Crystals of space group P31m that contain nitrogen: calculated band gaps

Using SIESTA, we computed the band gaps of 18 crystals of space group P31m that contain nitrogen at the PBE level. The results are listed in the table. The mean atomic mass is included for reference and is fixed by the formula, independent of the calculations.

```json
[
  {"crystal": "AlB5N6", "mean atomic mass (u)": 13.8, "band gap (eV)": 5.231},
  {"crystal": "B6PN5", "mean atomic mass (u)": 13.8, "band gap (eV)": 3.735},
  {"crystal": "B6P5N", "mean atomic mass (u)": 19.5, "band gap (eV)": 0.955},
  {"crystal": "Mg3Si2GeN6", "mean atomic mass (u)": 23.8, "band gap (eV)": 0.640},
  {"crystal": "Al5GaN6", "mean atomic mass (u)": 24.1, "band gap (eV)": 3.751},
  {"crystal": "Mg3SiGe2N6", "mean atomic mass (u)": 27.5, "band gap (eV)": 0.232},
  {"crystal": "Al6P5N", "mean atomic mass (u)": 27.6, "band gap (eV)": 1.540},
  {"crystal": "Sc5AlN6", "mean atomic mass (u)": 28.0, "band gap (eV)": 0.729},
  {"crystal": "TiAlN", "mean atomic mass (u)": 29.6, "band gap (eV)": 0.000},
  {"crystal": "AlGa5N6", "mean atomic mass (u)": 38.3, "band gap (eV)": 2.133},
  {"crystal": "ZrAlN", "mean atomic mass (u)": 44.1, "band gap (eV)": 0.000},
  {"crystal": "NbAlN", "mean atomic mass (u)": 44.6, "band gap (eV)": 0.000},
  {"crystal": "AlIn5N6", "mean atomic mass (u)": 57.1, "band gap (eV)": 0.259},
  {"crystal": "Zr3HfNb2C3N3", "mean atomic mass (u)": 59.7, "band gap (eV)": 0.000},
  {"crystal": "TaVN2", "mean atomic mass (u)": 65.0, "band gap (eV)": 0.000},
  {"crystal": "Ta3Nb2VN6", "mean atomic mass (u)": 72.0, "band gap (eV)": 0.000},
  {"crystal": "HfAlN", "mean atomic mass (u)": 73.2, "band gap (eV)": 0.000},
  {"crystal": "TaNbN2", "mean atomic mass (u)": 75.5, "band gap (eV)": 0.000}
]
```

For the majority of entries, a crystal whose mean atomic mass is higher than that of another has a smaller band gap. For AlGa5N6 and Mg3Si2GeN6 the trend is reversed: AlGa5N6 has the higher mean atomic mass of the two (38.3 u against 23.8 u), while its band gap is larger (2.133 eV against 0.640 eV).

The same kind of exception also holds for AlIn5N6 and TiAlN, where the mean atomic mass of AlIn5N6 (57.1 u) is higher than that of TiAlN (29.6 u), although the band gap of AlIn5N6 (0.259 eV) is larger than the 0.000 eV of TiAlN. For the 3 crystals that contain boron, we obtain a mean band gap of 3.307 eV, while the rest average 0.619 eV.